### Computed formation energy, density and band gap of crystals of space group Cmc2_1

Below you will find formation energy, density and band gap of 7 crystals of space group Cmc2_1. The numbers come from r2SCAN calculations run in VASP.

```
crystal   formation energy (eV/atom)  density (g/cm³)  band gap (eV)
ZrWMoN3                       −0.808             10.6            0.0
CdHg2Se3                      −0.404              7.0            0.0
Ag5SbS4                       −0.186              6.2            1.0
La3AlO6                       −3.700              5.8            4.7
Zn3SO2                        −1.392              5.1            1.8
Si2N2O                        −1.876              2.8            5.6
Na2S3                         −0.822              2.2            1.5
```

The density is highest for ZrWMoN3, at 10.6 g/cm³, and lowest for Na2S3, at 2.2 g/cm³. In most cases a larger band gap goes along with a lower density. La3AlO6 goes against this: its band gap is larger than that of Na2S3 (4.7 eV against 1.5 eV), yet its density is higher (5.8 g/cm³ against 2.2 g/cm³).